Calculated band gaps of crystals of space group P-3m1

For 6 crystals of space group P-3m1, band gaps were calculated with LDA using FLEUR MaX-R8.1. The results are given below. Before these calculations, each structure was relaxed with PBE+D3(BJ). The mean atomic mass is not a calculated result. It follows directly from the formula.

```
crystal   band gap (eV)  mean atomic mass (u)
HfSn4S10           0.87                  64.9
W2Te3Se            0.52                 138.2
Ga2TeSe            0.21                  86.5
Pt2SnS6            0.18                  77.9
TiMoS4             0.00                  45.3
BiSe               0.00                 144.0
```

In this table, knowing the mean atomic mass of a crystal tells you little about its band gap. The two are not clearly linked.